# The elastic constant C12, band gap, elastic constant C13 and elastic constant C11 of crystals that contain indium

The following table contains the elastic constant C12, band gap, elastic constant C13 and elastic constant C11 of 11 crystals that contain indium. None of the values are measured. They were obtained from calculations with PBEsol+D3(BJ) in SIESTA 5.4.2.

| crystal | C12 (GPa) | band gap (eV) | C13 (GPa) | C11 (GPa) |
|---|---|---|---|---|
| GaInSe2 (R3m) | 25.83 | 0.3 | 18.2 | 81 |
| GaInS2 (R3m) | 30.93 | 1.0 | 18.6 | 97 |
| InSe (R3m) | 24.57 | 0.3 | 19.8 | 69 |
| In2SeS (R3m) | 26.21 | 0.5 | 20.2 | 73 |
| InAs (wurtzite) | 45.97 | 0.0 | 34.8 | 96 |
| AlInAs2 (P3m1) | 49.78 | 0.7 | 37.0 | 113 |
| AlIn5P6 (P3m1) | 53.72 | 1.1 | 41.5 | 119 |
| AlInP2 (P3m1) | 57.04 | 1.4 | 43.1 | 131 |
| In2AsP (P-4m2) | 30.64 | 0.2 | 51.1 | 110 |
| InAlN2 (P3m1) | 109.91 | 1.0 | 98.0 | 262 |
| In2O3 (R-3c) | 151.94 | 1.0 | 108.1 | 278 |

Among the crystals in the table, AlInP2 has the largest band gap, at 1.4 eV, and InAs the smallest, at 0.0 eV. Crystals with a higher elastic constant C11 tend to have a larger band gap as well, although the relation is not strict. The comparison of In2AsP with In2SeS runs against this pattern. Although In2AsP has a higher elastic constant C11 (110 GPa versus 73 GPa), its band gap of 0.2 eV is smaller than that of In2SeS (0.5 eV). Grouping the table shows a difference in band gap: a mean of 1.1 eV for the 4 crystals that contain aluminium, and 0.5 eV for the rest. A similar elastic constant C11 does not guarantee a similar band gap. For GaInS2 the two values are 97 GPa and 1.0 eV, and for InAs they are 96 GPa and 0.0 eV. Band gaps calculated with PBEsol+D3(BJ) are usually smaller than measured ones.